The table gives the band gap and density calculated for 11 crystals of space group I-42m. The calculations were performed with the unnamed plane-wave code at the PBE level.

| crystal | band gap (eV) | density (g/cm³) |
|---|---|---|
| MgCd3Te4 | 1.02 | 5.1 |
| Be3CdSe4 | 2.61 | 4.7 |
| Be3Te4 | 0.00 | 5.2 |
| Be3CdTe4 | 2.06 | 5.3 |
| Mg3CdSe4 | 1.97 | 3.8 |
| Be3CdS4 | 3.20 | 3.3 |
| Zr2PdSi4Ge | 0.00 | 5.9 |
| GaIn3As4 | 0.00 | 5.3 |
| Ga3AlAs4 | 0.57 | 4.7 |
| Cd4Te3O | 0.00 | 5.9 |
| Rb2Tl4HgSn | 0.00 | 7.2 |

The band gap falls consistently along the series Be3CdS4 3.20 eV, Be3CdSe4 2.61 eV, Be3CdTe4 2.06 eV, in which one element is exchanged for the one below it in the same group. A tendency for the band gap to be smaller in crystals whose density is higher can be seen in the table. Contrary to this tendency, Be3CdTe4 has a higher density than Ga3AlAs4 (5.3 g/cm³ against 4.7 g/cm³), while its band gap is larger (2.06 eV against 0.57 eV). Nearly the same density is calculated for Be3Te4 (5.2 g/cm³) and Be3CdTe4 (5.3 g/cm³), while the values of the band gap, 0.00 eV and 2.06 eV, are clearly different. For the 6 crystals that contain cadmium, the band gap averages 1.81 eV, against 0.11 eV for all other entries.

Measured band gaps are, as a rule, larger than those calculated with PBE.